Here we report the elastic constant C12, Poisson's ratio and isotopically pure lattice thermal conductivity at 300 K for 6 crystals that contain magnesium, all calculated with PET-OMat-S using UPET.

| crystal | structure | C12 (GPa) | Poisson's ratio | lattice thermal conductivity at 300 K, single isotopes (W/(m K)) |
|---|---|---|---|---|
| MgCd2Te3 | I-4m2 | 20 | 0.3383 | 4.9 |
| CaMg2As2 | P-3m1 | 32 | 0.2105 | 5.4 |
| MgZn3Se4 | P3m1 | 39 | 0.3045 | 10.8 |
| Ba2MgTeO6 | Fm-3m | 79 | 0.2429 | 5.5 |
| MgGeN2 | I-42d | 86 | 0.2635 | 58.0 |
| MgGeN2 | R-3m | 110 | 0.2031 | 17.3 |

At 110 GPa, the elastic constant C12 of MgGeN2 (R-3m) is the highest in the table. MgCd2Te3 sits at the other end with 20 GPa. Crystals with a higher isotopically pure lattice thermal conductivity at 300 K mostly have a higher elastic constant C12 as well. Compare MgZn3Se4 with Ba2MgTeO6: MgZn3Se4 has a higher isotopically pure lattice thermal conductivity at 300 K (10.8 W/(m K) against 5.5 W/(m K)), and still its elastic constant C12 is lower (39 GPa against 79 GPa). Nearly equal isotopically pure lattice thermal conductivities at 300 K (5.4 W/(m K) for CaMg2As2, 5.5 W/(m K) for Ba2MgTeO6) go with clearly different elastic constants C12 (32 GPa and 79 GPa).